For each of 9 films with (111) faces, the table gives surface energy and net spin moment per atom. These are PBE results obtained with GPAW 26.7.0.

| crystal | crystal structure | film | surface energy (J/m²) | net moment per atom (μB) |
|---|---|---|---|---|
| Ni3Pt(111) | Cu3Au type | 8.4 Å | 1.766 | 0.7 |
| Ag2Ru(111) | antifluorite | 3.6 Å | 0.772 | 0.7 |
| CoPd3(111) | Cu3Au type | 8.9 Å | 1.363 | 0.8 |
| VAg3(111) | Cu3Au type | 7.2 Å | 0.951 | 0.9 |
| Fe3Ge(111) | Cu3Au type | 6.3 Å | 1.536 | 1.7 |
| Co(111) | Fd-3m | 5.6 Å | 2.430 | 1.8 |
| GaFe3(111) | Cu3Au type | 8.4 Å | 1.873 | 1.8 |
| Fe3Ni(111) | Cu3Au type | 6.2 Å | 2.129 | 2.2 |
| Fe(111) | bcc | 6.5 Å | 2.762 | 2.6 |

Of the crystals listed, 4 contain iron. Their mean net spin moment per atom is 2.1 μB, against 1.0 μB for the others. In most cases, the larger the net spin moment per atom, the higher the surface energy. The tendency does not hold for VAg3(111) and Ni3Pt(111). Although the net spin moment per atom of VAg3(111) (0.9 μB) is larger than that of Ni3Pt(111) (0.7 μB), its surface energy (0.951 J/m²) is lower than that of Ni3Pt(111) (1.766 J/m²).